For 8 crystals of space group P-3m1, the table gives the effective electron mass, volume per atom and minimum direct gap as rev-vdW-DF2 calculations in VASP 6.6.1 yield them.

```
crystal      electron mass (mₑ)  volume per atom (Å³)  minimum direct gap (eV)
ZnCdSe2                   0.107                  25.9                      0.9
SiSnC2                    0.272                  13.7                      1.0
ZrHf2S6                   0.607                  22.1                      1.5
WMoO4                     0.650                  11.5                      1.2
Mg2Sc2Te2S3               1.992                  25.8                      1.7
ZrSn2S6                   0.598                  22.8                      1.4
ZrSnS4                    0.483                  22.7                      1.5
Y2Ge2O5                   0.422                  14.7                      0.9
```

The effective electron mass ranges from 0.107 mₑ for ZnCdSe2 to 1.992 mₑ for Mg2Sc2Te2S3. Crystals with a larger effective electron mass tend to have a larger minimum direct gap as well. Compare WMoO4 with ZrSnS4: the effective electron mass of WMoO4, 0.650 mₑ, exceeds that of ZrSnS4, 0.483 mₑ, yet the minimum direct gap of WMoO4, 1.2 eV, is smaller than the 1.5 eV of ZrSnS4. A mean effective electron mass of 0.920 mₑ characterizes the 4 crystals that contain sulfur, while the remaining crystals average 0.363 mₑ.